Calculated Drude plasma energy and product of resistivity and mean free path for crystals that contain aluminium

Calculated Drude plasma energy and product of resistivity and mean free path for 7 crystals that contain aluminium are tabulated here. Method: r2SCAN, program: the unnamed code. Geometries come from an earlier relaxation with PBEsol.

| crystal | Drude plasma energy (eV) | resistivity × mean free path (×10⁻¹⁶ Ω m²) |
|---|---|---|
| Ti2AlPt (I4/mmm) | 5.59 | 6.8 |
| AlPt (CsCl type) | 8.25 | 8.1 |
| Al2CuPt (P4/mmm) | 7.55 | 9.8 |
| TiAlCuRh (P4mm) | 4.40 | 11.1 |
| TiAlCu (I4mm) | 3.98 | 12.5 |
| TiAlCoRh (P4mm) | 3.39 | 14.4 |
| NbAlPC (P3m1) | 4.32 | 15.9 |

AlPt has the highest Drude plasma energy (8.25 eV), TiAlCoRh the lowest (3.39 eV). As a rule, though not without exceptions, a crystal with a larger product of resistivity and mean free path has a lower Drude plasma energy. AlPt and Ti2AlPt run against this: AlPt has the larger product of resistivity and mean free path (8.1 ×10⁻¹⁶ Ω m² against 6.8 ×10⁻¹⁶ Ω m²), yet its Drude plasma energy is higher, 8.25 eV against 5.59 eV.